## Calculated outward shift of the neighbours, maximum shift of a host atom and defect formation energy of silicon vacancies

The values below are calculated, not measured. They give the outward shift of the neighbours, maximum shift of a host atom and defect formation energy of 12 silicon vacancies, from MACE-MPA-0 runs in MACE 0.3.16.

| crystal | crystal structure | defect | mean outward shift of neighbours (Å) | max. shift of a host atom (Å) | defect formation energy (eV) |
|---|---|---|---|---|---|
| Be2SiGeAs4 | I-4 | Si vacancy, cell of 39 atoms | -0.154 | 0.17 | 2.70 |
| Si3Ge5 | P3m1 | Si vacancy (site 2 of 3), cell of 31 atoms | -0.246 | 0.48 | 1.92 |
| Si2Ge | Cm | Si vacancy (site 3 of 8), cell of 35 atoms | -0.207 | 0.34 | 2.66 |
| Si5Ge2 | R3m | Si vacancy (site 6 of 10), cell of 41 atoms | -0.379 | 0.69 | 2.06 |
| Si5GeN8 | Pm | Si vacancy (site 5 of 5), cell of 27 atoms | 0.050 | 0.17 | 11.47 |
| Si13Ge | R3m | Si vacancy (site 3 of 13), cell of 41 atoms | -0.300 | 0.53 | 2.67 |
| Si4Ge | C2/m | Si vacancy (site 2 of 4), cell of 29 atoms | -0.287 | 0.33 | 2.27 |
| Si3Sn | P3m1 | Si vacancy (next to 1 Si and 3 Sn), cell of 35 atoms | -0.327 | 0.45 | 0.76 |
| Si11Ge | Cm | Si vacancy (site 9 of 11), cell of 35 atoms | -0.229 | 0.26 | 2.75 |
| Y2Si2O7 | C2/m | Si vacancy, cell of 32 atoms | 0.106 | 0.42 | 15.24 |
| Si3GeO8 | C2 | Si vacancy (site 2 of 2), cell of 23 atoms | 0.016 | 0.43 | 16.01 |
| Ti3MoSi8 | C222 | Si vacancy (next to 5 Si and 5 Ti), cell of 35 atoms | -0.013 | 0.11 | 1.90 |

Crystals with a higher defect formation energy mostly have a larger outward shift of the neighbours as well. There are exceptions. Among the departures from this tendency is the Si vacancy in Si13Ge. Its defect formation energy of 2.67 eV exceeds the 1.90 eV of the Si vacancy in Ti3MoSi8, whereas its outward shift of the neighbours (-0.300 Å) is smaller than the -0.013 Å found for the Si vacancy in Ti3MoSi8. Of all crystals here, the Si vacancy in Y2Si2O7 has the largest outward shift of the neighbours. Its value is 0.106 Å. The smallest outward shift of the neighbours belongs to the Si vacancy in Si5Ge2, with -0.379 Å. The Si vacancy in Si3Ge5 and the Si vacancy in Ti3MoSi8 are close in defect formation energy, with 1.92 eV and 1.90 eV. In outward shift of the neighbours they are far apart, at -0.246 Å and -0.013 Å.

These are neutral defects. The energies are given for atoms exchanged with the pure elements.